Magnesium vacancies: gap between filled and empty levels and maximum atomic spin moment

Here we list 11 magnesium vacancies together with their gap between filled and empty levels and maximum atomic spin moment. The values are results of HSE06 calculations that we run in VASP. We relax the crystal structures with r2SCAN before these calculations.

| crystal | crystal structure | defect | gap between filled and empty levels (eV) | max. spin moment of an atom (μB) |
|---|---|---|---|---|
| Mg6SbAs3 | Cm | Mg vacancy (site 1 of 6), cell of 29 atoms | 0.0 | 0.00 |
| MgO | rock salt | Mg vacancy, cell of 31 atoms | 0.0 | 0.20 |
| MgCdSe2 | P3m1 | Mg vacancy, cell of 35 atoms | 0.2 | 0.25 |
| MgZn2Se3 | P3m1 | Mg vacancy, cell of 23 atoms | 0.0 | 0.29 |
| Mg3Zn5S8 | Pm | Mg vacancy (site 3 of 3), cell of 31 atoms | 0.6 | 0.40 |
| MgIn2O4 | spinel | Mg vacancy, cell of 27 atoms | 1.4 | 0.44 |
| Mg2BiSb3O12 | Cmm2 | Mg vacancy (site 1 of 2), cell of 35 atoms | 0.3 | 0.46 |
| Mg2Zn2CdO5 | Cm | Mg vacancy (site 2 of 2), cell of 29 atoms | 0.1 | 0.49 |
| Mg3Al2O6 | R3m | Mg vacancy (site 2 of 3), cell of 43 atoms | 1.0 | 0.54 |
| Mg3CdF8 | P2/m | Mg vacancy (site 2 of 2), cell of 23 atoms | 0.6 | 0.54 |
| MgZnO2 | Pm | Mg vacancy (site 3 of 3), cell of 23 atoms | 0.5 | 0.54 |

Most crystals that have a larger gap between filled and empty levels also show a larger maximum atomic spin moment. Compare the Mg vacancy in MgIn2O4 with the Mg vacancy in MgZnO2: the Mg vacancy in MgIn2O4 has the larger gap between filled and empty levels, 1.4 eV against 0.5 eV, while its maximum atomic spin moment of 0.44 μB is smaller than the 0.54 μB of the Mg vacancy in MgZnO2.